Crystals that contain cadmium: computed Debye temperature and Young's modulus

Below are 10 crystals that contain cadmium with their Debye temperature and Young's modulus. The values were calculated with PET-MAD-S 1.6, using UPET.

| crystal | structure | elastic Debye temperature (K) | Young's modulus (GPa) |
|---|---|---|---|
| Mg2CdHg2Te5 | C222 | 140 | 29.3 |
| Cd3Hg2Te4S | Cm | 147 | 34.6 |
| Cd8Te3Se3S2 | Pm | 171 | 37.4 |
| Cs2Cd2Br3Cl3 | R-3m | 197 | 39.6 |
| CdHgSeS | P3m1 | 168 | 40.1 |
| MgCd2TeS2 | Cc | 214 | 44.9 |
| CdAg2SiS4 | I-42m | 230 | 46.1 |
| Zn3CdTe4 | P-43m | 201 | 52.5 |
| CdSn2Pb3S6 | Pm | 203 | 53.2 |
| Zr2CdHgS6 | R32 | 300 | 87.3 |

- On the whole, the Young's modulus is higher where the Debye temperature is higher.
- MgCd2TeS2 and Zn3CdTe4 go against this. The Debye temperature of MgCd2TeS2 is higher (214 K against 201 K), but its Young's modulus is lower (44.9 GPa against 52.5 GPa).
- Likewise, the Debye temperature of CdAg2SiS4 is higher than that of CdSn2Pb3S6 (230 K and 203 K), yet its Young's modulus is lower, with 46.1 GPa for CdAg2SiS4 and 53.2 GPa for CdSn2Pb3S6.
- The 5 crystals that contain tellurium have a mean Debye temperature of 175 K. For the others the mean is 220 K.